## Sheets that contain lead: band gap and mean nearest-neighbour distance

The table below lists the band gap and mean nearest-neighbour distance of 11 sheets that contain lead, all calculated at the PBE level with GPAW.

```
crystal,band gap (eV),mean nearest-neighbour distance (Å)
SiSnPbC,0.0,2.21
HfPbPN,0.0,2.41
Pt2Pb2Se5S3,0.6,2.54
TaPbPCl,0.0,2.56
Ge3PbTeSe2S,1.1,2.59
GeSn4Pb3Se8,1.0,2.73
HfPbTe2Se2,0.0,2.77
SnPbCl4,2.5,2.90
PbTe,1.2,3.02
SnPbI2Br2,2.0,3.11
SnPbI4,2.1,3.23
```

Averaged over the 5 crystals that contain tin, the band gap is 1.5 eV, compared with 0.5 eV for the others. Taken as a whole, the table shows the mean nearest-neighbour distance increasing with the band gap, albeit not in every case. Compare Pt2Pb2Se5S3 with HfPbTe2Se2: the band gap is larger for Pt2Pb2Se5S3 (0.6 eV, against 0.0 eV), whereas the mean nearest-neighbour distance is smaller (2.54 Å, against 2.77 Å). A similar departure is seen for SnPbCl4 relative to SnPbI2Br2: with a band gap of 2.5 eV against 2.0 eV, SnPbCl4 has the larger value, and yet its mean nearest-neighbour distance is smaller, 2.90 Å compared with 3.11 Å for SnPbI2Br2.